## Survey of crystals of space group C2 that contain oxygen with respect to lattice parameter c, minimum direct gap and formation energy

The table below lists the lattice parameter c, minimum direct gap and formation energy of 7 crystals of space group C2 that contain oxygen, calculated with WC in SIESTA 5.4.2.

| crystal | c (Å) | minimum direct gap (eV) | formation energy (eV/atom) |
|---|---|---|---|
| Si2SnO6 | 5.6132 | 3.3 | −2.19 |
| Li2TaNbO6 | 5.0532 | 3.7 | −2.79 |
| Ge3Se2O4 | 5.7176 | 1.0 | −0.94 |
| SnC2O6 | 5.0286 | 2.8 | −1.17 |
| Cu4SiCO6 | 5.6903 | 1.6 | −0.98 |
| Ti3Se2O4 | 6.6917 | 1.4 | −2.29 |
| Si3Se2O4 | 5.8046 | 2.6 | −1.79 |

No crystal in the table exceeds the minimum direct gap of Li2TaNbO6, which is 3.7 eV, and none falls below that of Ge3Se2O4, which is 1.0 eV. As a rule, the crystals whose lattice parameter c is larger are those whose minimum direct gap is smaller. The tendency is not without exceptions.

Not every pair follows the trend, however. Si2SnO6 has a larger lattice parameter c than SnC2O6, with 5.6132 Å compared with 5.0286 Å, but its minimum direct gap of 3.3 eV is larger than the 2.8 eV of SnC2O6. Averaged over the 3 crystals that contain selenium, the minimum direct gap is 1.7 eV. For the others, the average is 2.9 eV.